Calculated Fermi velocity and Drude plasma energy for 7 crystals of two elements follow. Method: PW91, program: FLEUR. Before this step, each structure was relaxed with PBEsol. Mean atomic mass is not a calculated result. It follows from the formula.

| crystal | mean Fermi velocity (×10⁵ m/s) | mean atomic mass (u) | Drude plasma energy (eV) |
|---|---|---|---|
| HfN (rock salt) | 10.99 | 96.25 | 9.29 |
| TiN (rock salt) | 7.21 | 30.94 | 7.84 |
| IrRu (P4/mmm) | 6.98 | 146.64 | 10.05 |
| AlRu (CsCl type) | 5.57 | 64.03 | 7.84 |
| LaH2 (fluorite) | 5.03 | 46.98 | 3.93 |
| TiMo (CsCl type) | 4.22 | 71.91 | 8.65 |
| VH2 (fluorite) | 3.49 | 17.65 | 5.14 |

Drude plasma energy is highest for IrRu, at 10.05 eV, and lowest for LaH2, at 3.93 eV. The table shows a tendency for Drude plasma energy to follow mean atomic mass. Crystals with a higher mean atomic mass mostly have a higher Drude plasma energy. Compare LaH2 and TiN: mean atomic mass is 46.98 u and 30.94 u, Drude plasma energy is 3.93 eV and 7.84 eV. So LaH2 has the higher mean atomic mass but the lower Drude plasma energy.